For 9 films that contain manganese, the work function, density of states near the Fermi level and maximum atomic spin moment were calculated with RPBE using SIESTA 5.4.2 and are given below. All calculations start from structures relaxed with PBEsol.

```
crystal        crystal structure    film  work function (eV)  DOS within 0.2 eV of the Fermi level (states/eV per atom)  max. spin moment of an atom (μB)
Mn2Fe3(001)                 Fmmm   9.9 Å               4.468                                                       1.34                              2.38
Mn3Sn(0001)             P6_3/mmc   6.4 Å               4.054                                                       1.17                              2.69
Mn2Fe2Co(100)               C2/m  11.5 Å               3.513                                                       1.14                              3.35
Mn2Sb(100)                P4/nmm   9.7 Å               3.790                                                       1.02                              3.84
Mn2FeSn(100)                Ama2   4.2 Å               4.079                                                       0.93                              3.56
Mn2CdSi(110)              P4/mmm   7.7 Å               3.969                                                       0.73                              2.97
MnInNi2(110)             Heusler   6.3 Å               4.200                                                       0.65                              3.97
MnFePdSi(110)              F-43m   8.2 Å               4.272                                                       0.64                              3.93
MnNi2Sn(110)             Heusler   8.4 Å               4.024                                                       0.61                              3.90
```

Among these crystals, the work function is largest for Mn2Fe3(001), at 4.468 eV, and smallest for Mn2Fe2Co(100), at 3.513 eV. The work function does not follow the maximum atomic spin moment in any clear way here.